# Calculated lattice parameter a, density and band gap of crystals with the zinc-blende structure that contain carbon

Below are 8 crystals with the zinc-blende structure that contain carbon with their lattice parameter a, density and band gap. All values are calculated, with r2SCAN in VASP.

| crystal | a (Å) | density (g/cm³) | band gap (eV) |
|---|---|---|---|
| NbC | 4.8574 | 6.1 | 0.0 |
| HfC | 5.0211 | 10.0 | 0.6 |
| SiC | 4.3552 | 3.2 | 1.7 |
| WC | 4.6792 | 12.7 | 0.0 |
| ZrC | 5.0902 | 5.2 | 0.7 |
| TiC | 4.7232 | 3.8 | 0.7 |
| TaC | 4.8179 | 11.5 | 0.0 |
| GeC | 4.5712 | 5.9 | 1.9 |

I find that a larger band gap usually goes with a lower density here. The tendency does not hold for GeC and TiC. The band gap of GeC is larger (1.9 eV against 0.7 eV), but its density (5.9 g/cm³) is higher than that of TiC (3.8 g/cm³).